The following table gives the density, volume per atom and formation energy for 12 crystals that contain phosphorus. Every entry is the result of a PBE calculation performed with VASP 6.6.1.

\begin{tabular}{lrrrr}
\hline
crystal & structure & density (g/cm³) & volume per atom (Å³) & formation energy (eV/atom) \\
\hline
B5PN4 & R3m & 3.36 & 6.98 & -0.706 \\
Al3In3PN5 & P3m1 & 5.03 & 14.48 & -0.394 \\
Hf2PN & R-3m & 11.35 & 14.70 & -1.373 \\
ZrHfCoP & Pm & 9.09 & 16.43 & -0.948 \\
NaYZn6P5 & I4mm & 4.49 & 18.76 & -0.307 \\
LaTaP2Cl2 & R-3m & 5.39 & 23.22 & -0.676 \\
AlGaSbP3 & Imm2 & 3.59 & 23.99 & -0.097 \\
Al2SbP & Pm & 3.42 & 25.09 & -0.341 \\
Ga4Sb3P & Pmm2 & 5.10 & 27.50 & -0.185 \\
In4As3P & Cmm2 & 5.15 & 28.82 & -0.235 \\
Al2In4Sb3P3 & Cm & 4.66 & 28.88 & -0.161 \\
Pb4P & I4/mmm & 9.82 & 29.07 & 0.101 \\
\hline
\end{tabular}

A larger volume per atom goes, in most cases, with a higher formation energy. Consider In4As3P and AlGaSbP3. The volume per atom is 28.82 Å³ for In4As3P and 23.99 Å³ for AlGaSbP3, so In4As3P has the larger volume per atom. Its formation energy, however, is lower: -0.235 eV/atom, as against -0.097 eV/atom. I have separated the 3 crystals that contain nitrogen from the rest. Their mean formation energy is -0.824 eV/atom, against -0.317 eV/atom for the others.